Substitution energy, change in volume per atom, distance to the site's neighbours and maximum atomic spin moment in iridium-doped crystals

This table covers 14 iridium-doped crystals. For each, it gives the substitution energy, change in volume per atom, distance to the site's neighbours and maximum atomic spin moment. We calculated them with PBEsol in the unnamed plane-wave code.

```
crystal,crystal structure,defect,substitution energy (eV),change in volume (%),mean distance to neighbours (Å),max. spin moment of an atom (μB)
SrTiO3,cubic perovskite,"Ir-doped, cell of 40 atoms",7.644,0.22,1.9655,0.5
AlRu,CsCl type,"Ir-doped, cell of 32 atoms",2.143,0.58,2.5859,0.4
NbAlCo2,Heusler,"Ir-doped, cell of 32 atoms",-0.235,1.29,2.6163,1.1
AlFeCo2,Heusler,"Ir-doped, cell of 32 atoms",-0.118,1.50,2.5050,2.8
Co,hcp,"Ir-doped, cell of 36 atoms",0.189,1.24,2.4947,1.7
TiAlCo2,Heusler,"Ir-doped, cell of 32 atoms",-0.617,1.35,2.5554,0.6
FeAs2,Pnnm,"Ir-doped, cell of 24 atoms",-0.112,2.24,2.4481,0.4
TaCo2,cubic Laves,"Ir-doped, cell of 24 atoms",-0.242,1.85,2.4302,0.4
TaAlCo2,Heusler,"Ir-doped, cell of 32 atoms",-0.245,1.24,2.6155,1.0
CdS,zinc blende,"Ir-doped, cell of 32 atoms",3.506,-1.40,2.3259,1.3
LiLa2FeO6,R-3,"Ir-doped, cell of 40 atoms",1.963,2.01,1.9297,2.1
Ni3Pt,Cu3Au type,"Ir-doped, cell of 32 atoms",0.420,-0.27,2.5250,0.7
Si3N4,P6_3/m,"Ir-doped, cell of 42 atoms",7.545,1.23,1.9652,0.4
LiNbO3,R3c,"Ir-doped, cell of 40 atoms",7.897,-0.96,1.9555,0.9
```

The substitution energy ranges from −0.617 eV for Ir-doped TiAlCo2 to 7.897 eV for Ir-doped LiNbO3. In most cases, a larger distance to the site's neighbours comes with a lower substitution energy. Ir-doped AlRu and Ir-doped TaCo2 break the pattern. The distance to the site's neighbours is 2.5859 Å for Ir-doped AlRu and 2.4302 Å for Ir-doped TaCo2. The substitution energy is 2.143 eV for Ir-doped AlRu and −0.242 eV for Ir-doped TaCo2, so that of Ir-doped AlRu is higher. This is not the only exception. For Ir-doped SrTiO3 and Ir-doped LiLa2FeO6, the distance to the site's neighbours is 1.9655 Å and 1.9297 Å, so Ir-doped SrTiO3 has the larger distance to the site's neighbours. The substitution energy is 7.644 eV for Ir-doped SrTiO3 and 1.963 eV for Ir-doped LiLa2FeO6, so the substitution energy of Ir-doped SrTiO3 is higher. A mean substitution energy of 5.835 eV holds for the 3 crystals that contain oxygen. The other crystals have a mean substitution energy of 1.112 eV. The defects are neutral. Their energies are for atoms exchanged with the pure elements.